# Volume per atom, minimum optical phonon frequency and maximum zone-centre phonon frequency without LO shift for a set of crystals that contain thorium

Calculations with PBEsol in the unnamed code have given us the volume per atom, minimum optical phonon frequency and maximum zone-centre phonon frequency without LO shift of 12 crystals that contain thorium, which are set out in the table below.

| crystal | structure | volume per atom (Å³) | min. optical phonon at Γ (cm⁻¹) | max. phonon at Γ, no LO shift (cm⁻¹) |
|---|---|---|---|---|
| ThTiB4 | Cmmm | 11.16 | 128.59 | 850.6 |
| ThTi2O6 | C2/m | 12.70 | 107.93 | 750.9 |
| ThPd2Si2 | I4/mmm | 17.44 | 95.25 | 422.1 |
| ThCu2H2 | P6/mmm | 11.87 | 83.43 | 967.5 |
| Th2SbN2 | I4/mmm | 21.92 | 68.58 | 553.9 |
| ThAu2 | P6/mmm | 21.93 | 65.88 | 146.0 |
| ThOs2B2 | Fddd | 14.88 | 55.42 | 820.9 |
| ThBiSe | P4/nmm | 27.15 | 53.09 | 158.4 |
| ThInTe | P4/nmm | 28.44 | 50.97 | 153.2 |
| ThPt2Si2 | I4/mmm | 17.60 | 42.76 | 428.0 |
| ThPt5 | P6/mmm | 18.07 | -27.58 | 239.2 |
| Th2Si | I4/mcm | 26.00 | -43.15 | 278.5 |

As the volume per atom becomes larger, the maximum zone-centre phonon frequency without LO shift generally becomes lower, though a few crystals may depart from this pattern. Against this trend, Th2SbN2 combines a larger volume per atom than ThPd2Si2 (21.92 Å³ versus 17.44 Å³) with a maximum zone-centre phonon frequency without LO shift that is higher (553.9 cm⁻¹ versus 422.1 cm⁻¹). In the phonon table below, a negative frequency stands for an imaginary one, which means the structure is not stable in this form.